## Fluorine-doped crystals that contain oxygen, substitution energy and density of states near the Fermi level

The data set covers 12 fluorine-doped crystals that contain oxygen. For each of them the table gives the substitution energy and density of states near the Fermi level, calculated with PBEsol in VASP 6.6.1.

```
crystal	crystal structure	defect	substitution energy (eV)	DOS within 0.4 eV of the Fermi level (states/eV per atom)
CoPdSO	R3m	F-doped, cell of 28 atoms	-0.660	0.462
NbVIr2O8	Pmmm	F-doped, cell of 24 atoms	0.344	0.426
PtRuO4	Cmmm	F-doped, cell of 24 atoms	0.012	0.552
BaRuO3	R-3m	F-doped, cell of 30 atoms	-0.650	0.547
CaPd3O4	Pm-3n	F-doped, cell of 32 atoms	0.241	0.225
HfTiW2O8	Cmmm	F-doped, cell of 24 atoms	0.019	0.379
Y2BiO2	I4/mmm	F-doped, −0.75% biaxial strain in the (001) plane, cell of 25 atoms	0.116	0.120
CsO2	I4/mmm	F-doped, −2% biaxial strain in the (001) plane, cell of 24 atoms	-0.717	1.267
Zr4Pd2O	Fd-3m	F-doped, cell of 28 atoms	2.273	1.006
LaO	rock salt	F-doped, cell of 32 atoms	1.020	0.462
Ba2TiTaO6	P4/mmm	F-doped, cell of 30 atoms	0.043	0.250
PtIrO4	Cmmm	F-doped, cell of 24 atoms	0.329	0.547
```

Of all the crystals here, F-doped Zr4Pd2O has the highest substitution energy (2.273 eV) and F-doped CsO2 the lowest substitution energy (−0.717 eV). Knowing the density of states near the Fermi level of a crystal in this table tells little about its substitution energy.

For the defects, the charge is zero and the reference for exchanged atoms is the pure elements.